Each row of the table is one of 6 crystals of space group Cmmm that contain hydrogen. The columns give the lattice parameter b, volume per atom and formation energy. All entries were obtained with r2SCAN in the unnamed code.

| crystal | b (Å) | volume per atom (Å³) | formation energy (eV/atom) |
|---|---|---|---|
| CuBiH4 | 7.1387 | 11.282 | 0.531 |
| Ca2NiH4 | 7.0861 | 12.313 | -0.458 |
| Cd2NiH4 | 6.9674 | 10.256 | 0.139 |
| Zn2NiH4 | 6.4580 | 7.989 | 0.151 |
| Mg2NiH4 | 6.3975 | 9.133 | -0.184 |
| FeNiH4 | 5.6148 | 6.712 | 0.129 |

The volume per atom and the lattice parameter b tend to rise together. This holds for most, though not necessarily all, entries. An exception appears with Ca2NiH4 and CuBiH4. With 12.313 Å³, Ca2NiH4 has the larger volume per atom, while CuBiH4 has 11.282 Å³. The lattice parameter b of Ca2NiH4, 7.0861 Å, is smaller than the 7.1387 Å of CuBiH4. Sorted by volume per atom, the table starts with FeNiH4 at 6.712 Å³. It ends with Ca2NiH4 at 12.313 Å³.